Data on films that contain arsenic: electron affinity and band gap

For 12 films that contain arsenic, the electron affinity and band gap were calculated with PBE using CP2K 2026.2, and the results are given below. The crystal structures were relaxed beforehand with PBEsol.

```json
[
  {"crystal": "Al5As3P2(010)", "crystal structure": "Cm", "film": "5.9 Å", "electron affinity (eV)": 5.056, "band gap (eV)": 0.3},
  {"crystal": "GaInAsN(11-20)", "crystal structure": "P3m1", "film": "5.6 Å", "electron affinity (eV)": 4.578, "band gap (eV)": 0.5},
  {"crystal": "In5Sb2As3(110)", "crystal structure": "–", "film": "11 Å, Sb at the surface", "electron affinity (eV)": 4.003, "band gap (eV)": 0.4},
  {"crystal": "Al4InAs3P2(11-20)", "crystal structure": "R3m", "film": "6.0 Å", "electron affinity (eV)": 5.089, "band gap (eV)": 0.3},
  {"crystal": "Al2GaAs3(11-20)", "crystal structure": "P3m1", "film": "6.0 Å", "electron affinity (eV)": 5.031, "band gap (eV)": 0.2},
  {"crystal": "AlAuAsBr(010)", "crystal structure": "Cc", "film": "13.7 Å", "electron affinity (eV)": 3.540, "band gap (eV)": 1.8},
  {"crystal": "Ga2AsN(010)", "crystal structure": "Cm", "film": "5.3 Å", "electron affinity (eV)": 4.096, "band gap (eV)": 1.2},
  {"crystal": "AlInAsP(11-20)", "crystal structure": "R3m", "film": "6.1 Å", "electron affinity (eV)": 4.888, "band gap (eV)": 0.5},
  {"crystal": "GaAlAs2(11-20)", "crystal structure": "P3m1", "film": "8.0 Å", "electron affinity (eV)": 3.794, "band gap (eV)": 1.6},
  {"crystal": "Al3Ga2As3P2(11-20)", "crystal structure": "R3m", "film": "7.9 Å", "electron affinity (eV)": 4.265, "band gap (eV)": 1.1},
  {"crystal": "GaInSbAs(11-20)", "crystal structure": "R3m", "film": "4.3 Å", "electron affinity (eV)": 3.604, "band gap (eV)": 1.3},
  {"crystal": "Ga5SbAs4(100)", "crystal structure": "Imm2", "film": "4.1 Å", "electron affinity (eV)": 3.577, "band gap (eV)": 1.4}
]
```

The largest band gap in the table belongs to AlAuAsBr(010), at 1.8 eV, and the smallest to Al2GaAs3(11-20), at 0.2 eV. A larger electron affinity is, as a rule, accompanied by a smaller band gap.

Al3Ga2As3P2(11-20) departs from this pattern relative to In5Sb2As3(110). Its electron affinity is larger, 4.265 eV against 4.003 eV, while its band gap is larger, 1.1 eV against 0.4 eV. Splitting the table gives a mean band gap of 0.6 eV for the 4 crystals that contain phosphorus and 1.1 eV for all others.